Here we report the bulk modulus and estimated Vickers hardness for 8 crystals that contain germanium, all calculated with SevenNet-l3i5 using SevenNet.

```
crystal     structure  bulk modulus (GPa)  estimated Vickers hardness (GPa)
Si3Ge3N8           R3              211.75                                18
Si7GeC8          P3m1              209.29                                19
Si4GeC5           R3m              203.53                                19
Si2Ge3SnN8         Pm              140.15                                10
Si2Ge3Sn2C       Cmm2               68.89                                 4
Si5Ge6Sn         P3m1               68.18                                 5
Ge3Sn           P-4m2               55.62                                 3
Si6GeSn5         P31m               49.10                                 4
```

- The bulk modulus and the estimated Vickers hardness tend to rise together: a higher bulk modulus usually comes with a higher estimated Vickers hardness.
- Si3Ge3N8 and Si4GeC5 run against this tendency: Si3Ge3N8 has the higher bulk modulus (211.75 GPa against 203.53 GPa), yet its estimated Vickers hardness is lower (18 GPa against 19 GPa).
- The table's highest bulk modulus belongs to Si3Ge3N8 (211.75 GPa), its lowest to Si6GeSn5 (49.10 GPa).
- The 5 crystals that contain tin have a mean bulk modulus of 76.39 GPa. The others average 208.19 GPa.